## Minimum direct gap and formation energy for a set of crystals of space group R-3m

Below are the calculated minimum direct gap and formation energy of 11 crystals of space group R-3m. All values were obtained with PBE in VASP 6.6.1.

\begin{tabular}{lrr}
\hline
crystal & minimum direct gap (eV) & formation energy (eV/atom) \\
\hline
Al3P3N8 & 0.562 & -0.6231 \\
Cs4NbInBr12 & 0.583 & -1.4287 \\
YGaN2 & 1.673 & -0.7650 \\
Cs2BrCl & 4.425 & -1.9357 \\
NaAsF4 & 3.894 & -2.1894 \\
BaPbF4 & 4.917 & -3.1254 \\
SnPb4Se5 & 0.235 & -0.5422 \\
CsS2O6 & 0.813 & -0.6123 \\
CsRbI2 & 3.806 & -1.6377 \\
BaCaCl2F2 & 3.225 & -2.9294 \\
PtPbF6 & 2.002 & -1.7766 \\
\hline
\end{tabular}

Of the crystals listed, SnPb4Se5 has the highest formation energy (-0.5422 eV/atom) and BaPbF4 the lowest formation energy (-3.1254 eV/atom). Across the table, the formation energy generally falls as the minimum direct gap rises.

The tendency does not hold for Cs2BrCl and BaCaCl2F2. Although Cs2BrCl has the larger minimum direct gap, 4.425 eV compared with 3.225 eV, its formation energy of -1.9357 eV/atom is higher than the -2.9294 eV/atom of BaCaCl2F2. The 4 crystals that contain fluorine have a mean formation energy of -2.5052 eV/atom, the others one of -1.0778 eV/atom.